This table holds calculated values for 10 crystals that contain tin. It gives their mean nearest-neighbour distance and density of states near the Fermi level. rev-vdW-DF2 in VASP was used. Note on the mean atomic mass: it is taken from the formula. It was not calculated.

```
crystal	structure	mean atomic mass (u)	mean nearest-neighbour distance (Å)	DOS within 0.2 eV of the Fermi level (states/eV per atom)
HgGe2SnTe5	P3m1	122.5	2.957	0.58
VSnSe3S	P3m1	73.1	2.579	0.56
Zr2Si3Sn2C3	P3m1	54.0	2.143	0.53
GeSnI2O2	P4mm	79.5	2.588	0.38
GeSn2C2	Imm2	66.8	2.124	0.36
HgSnTeSe	P-6m2	131.5	2.811	0.35
SiSnC2	Pmm2	42.7	1.860	0.34
ZnSnSe2	P4mm	85.5	2.636	0.28
Si3SnPbC3	P3m1	55.8	2.064	0.23
Cd4SnSeS4	R3m	77.6	2.763	0.10
```

Knowing the mean nearest-neighbour distance does not help to predict the density of states near the Fermi level in this set.